The table below lists the transverse speed of sound, band gap and Young's modulus of 7 crystals that contain antimony, all calculated with PBEsol in VASP 6.6.1.

```
crystal     structure  transverse speed of sound (km/s)  band gap (eV)  Young's modulus (GPa)
B4Sb3As         P-43m                              3.94          0.718                  218.4
Al3Sb2P          Imm2                              2.96          0.766                   84.4
AlIn2SbAs2      I-4m2                              2.25          0.000                   67.7
NaLi5Sb2         P3m1                              2.64          0.573                   49.9
K3NaMg4Sb4       I4mm                              2.10          1.170                   36.5
Rb2KAu3Sb2       R-3m                              1.03          1.062                   19.6
BiSbTe2Se          C2                              0.98          0.000                   19.3
```

On the whole, a higher Young's modulus goes with a higher transverse speed of sound in this table. A case that runs against it is AlIn2SbAs2, whose Young's modulus of 67.7 GPa exceeds the 49.9 GPa of NaLi5Sb2, while its transverse speed of sound of 2.25 km/s is lower than the value for NaLi5Sb2, 2.64 km/s. In this set, no crystal has a Young's modulus above that of B4Sb3As (218.4 GPa), and none has one below that of BiSbTe2Se (19.3 GPa).